Films that contain aluminium and their surface energy and mean nearest-neighbour distance

We use the chgnet package with CHGNet 0.3.0+D3(BJ) to calculate the surface energy and mean nearest-neighbour distance of 8 films that contain aluminium. The table shows the results.

```
crystal	crystal structure	film	surface energy (J/m²)	mean nearest-neighbour distance (Å)
Al4GaAs5(100)	Imm2	8.0 Å	0.6	2.4242
Al2GaAsP2(11-20)	P3m1	5.9 Å	0.7	2.3456
TaAlO4(001)	P2/c	9.8 Å	1.4	1.8669
AlSb(110)	zinc blende	6.6 Å	0.5	2.6245
AlGa4InN6(010)	Cm	14.7 Å	1.3	1.9237
Al2Ga2SbAsP2(010)	Cm	4.0 Å	0.6	2.3897
AlP(10-10)	wurtzite	16.8 Å	0.7	2.3432
Ga3AlAs4(11-20)	P3m1	10.1 Å	0.5	2.4291
```

The mean nearest-neighbour distance and the surface energy mostly move in opposite directions: a larger mean nearest-neighbour distance usually comes with a lower surface energy. If we split the table, the 4 crystals that contain arsenic reach a mean surface energy of 0.6 J/m², and the rest reach 1.0 J/m².